For 17 films with (001) faces, we calculated minimum direct gap, electron affinity and ionisation energy with HSE06, using VASP 6.6.1. The results are given in the following table. The geometries were taken from an earlier relaxation with PBEsol.

| crystal | crystal structure | film | minimum direct gap (eV) | electron affinity (eV) | ionisation energy (eV) |
|---|---|---|---|---|---|
| SiGe2Cl(001) | – | 10 Å, H-capped, Cl at the surface | 1.5 | 4.803 | 6.27 |
| KNaCl2(001) | – | 12 Å, Na at the surface | 6.0 | 1.790 | 7.74 |
| SiGeSn(001) | C2/m | 16.0 Å, H-capped | 1.4 | 3.696 | 4.92 |
| InI(001) | Cmcm | 7.0 Å | 2.3 | 3.234 | 5.57 |
| CdPbF4(001) | – | 8 Å, Cd at the surface | 5.6 | 3.036 | 8.25 |
| TiSiO4(001) | P2_1 | 4.8 Å | 2.2 | 4.960 | 7.17 |
| LiAlO2(001) | P4_12_12 | 4.7 Å | 5.0 | 2.157 | 7.18 |
| SiGeN2O(001) | P2_1 | 19.2 Å | 4.5 | 3.150 | 7.43 |
| HfO2(001) | rutile | 4.8 Å | 3.9 | 1.881 | 5.75 |
| Si(001) | diamond | 4.1 Å, H-capped | 3.4 | 3.157 | 6.18 |
| CaBr2(001) | Pnnm | 8.6 Å | 5.7 | 1.988 | 7.65 |
| NbInO4(001) | P2/c | 10.3 Å | 4.3 | 3.581 | 7.82 |
| KCl(001) | rock salt | 9.4 Å | 6.2 | 1.010 | 7.20 |
| InS(001) | Pnnm | 3.9 Å | 2.3 | 3.729 | 5.93 |
| CO2(001) | P4_12_12 | 4.2 Å | 7.6 | 3.160 | 10.63 |
| CdSb(001) | Pbca | 4.3 Å | 1.8 | 3.363 | 4.82 |
| KSbO2(001) | C2/c | 11.5 Å | 2.9 | 2.295 | 5.16 |

Of all entries, CdSb(001) shows the lowest ionisation energy, 4.82 eV, and CO2(001) the highest, 10.63 eV. When the crystals are compared pairwise, the one with the larger minimum direct gap mostly has the higher ionisation energy too. Against this trend, KSbO2(001) has a larger minimum direct gap than SiGe2Cl(001) (2.9 eV versus 1.5 eV), and still the ionisation energy of KSbO2(001) is lower: 5.16 eV against 6.27 eV.